This table holds calculated values of the minimum optical phonon frequency, band gap, maximum zone-centre phonon frequency without LO shift and formation energy for 17 crystals that contain potassium, obtained with LDA in CP2K 2026.2.

| crystal | structure | min. optical phonon at Γ (cm⁻¹) | band gap (eV) | max. phonon at Γ, no LO shift (cm⁻¹) | formation energy (eV/atom) |
|---|---|---|---|---|---|
| RbKIBr | R3m | 66.43 | 3.7 | 133.9 | -1.94 |
| KScO2 | R-3m | 135.50 | 3.5 | 539.7 | -3.13 |
| KTlBr2 | P-3m1 | 45.72 | 2.9 | 140.7 | -1.52 |
| KLaS2 | R-3m | 103.90 | 2.2 | 246.5 | -2.04 |
| CsKS | half-Heusler | 91.03 | 2.0 | 162.7 | -1.12 |
| K2GaInSe4 | I-42m | 69.83 | 1.8 | 256.9 | -0.94 |
| KBi4IO6 | P6/mmm | -81.82 | 1.8 | 658.3 | -1.09 |
| CsKTe | half-Heusler | 81.48 | 1.8 | 90.5 | -1.03 |
| KInSe2 | I4/mcm | 63.15 | 1.6 | 236.8 | -0.92 |
| KScTe2 | R-3m | 97.54 | 0.6 | 245.9 | -1.34 |
| KTl2AsO4 | I-42m | 50.83 | 0.2 | 734.9 | -1.30 |
| KAl9Co2 | P6/mmm | 82.00 | 0.0 | 464.0 | -0.34 |
| KTiPCl | R3m | 115.78 | 0.0 | 321.2 | -1.14 |
| CsKCa2As2 | Pmmm | 10.23 | 0.0 | 214.6 | -0.68 |
| KZn9Co2 | P6/mmm | -45.39 | 0.0 | 346.4 | 0.10 |
| KTi2PC | P4mm | 90.01 | 0.0 | 612.0 | -0.44 |
| K4CrCuS4 | I222 | 81.62 | 0.0 | 357.7 | -1.01 |

Where the band gap is larger, the formation energy is mostly lower. The tendency does not hold for KInSe2 and KTiPCl. With 1.6 eV against 0.0 eV, KInSe2 has the larger band gap, yet its formation energy is higher: -0.92 eV/atom against -1.14 eV/atom. K2GaInSe4 and KTl2AsO4 form a further exception: K2GaInSe4 has the larger band gap (1.8 eV against 0.2 eV), yet its formation energy of -0.94 eV/atom is higher than the -1.30 eV/atom of KTl2AsO4. The mean formation energy is -1.84 eV/atom among the 3 crystals that contain oxygen and -1.03 eV/atom among the others. The band gaps here come from LDA, which usually underestimates them relative to measurement. In the table, a negative frequency denotes an imaginary frequency, and an imaginary frequency shows that the structure is not stable in this form.